Calculated here with PET-OMAD-S in UPET: shear modulus, entropy at 298 K and lattice parameter a of 8 crystals of space group P2_13, one row per crystal.

| crystal | shear modulus (GPa) | entropy at 298 K (J/(K·mol of atoms)) | a (Å) |
|---|---|---|---|
| PtBiSe | 35 | 42 | 6.442 |
| IrSbTe | 76 | 35 | 6.415 |
| IrAsSe | 100 | 29 | 5.942 |
| CoAsS | 104 | 22 | 5.503 |
| AlPt | 71 | 31 | 4.866 |
| ReSi | 96 | 27 | 4.759 |
| OsSi | 65 | 26 | 4.743 |
| RuSi | 91 | 24 | 4.688 |

Of all entries, PtBiSe comes out with the highest entropy at 298 K (42 J/(K·mol of atoms)) and CoAsS with the lowest entropy at 298 K (22 J/(K·mol of atoms)). There is a general tendency for a higher entropy at 298 K to come with a larger lattice parameter a. Compared with CoAsS, ReSi has a higher entropy at 298 K, 27 J/(K·mol of atoms) against 22 J/(K·mol of atoms), and nevertheless a smaller lattice parameter a, 4.759 Å against 5.503 Å. The 3 crystals that contain silicon have a mean entropy at 298 K of 26 J/(K·mol of atoms), against 32 J/(K·mol of atoms) for the rest.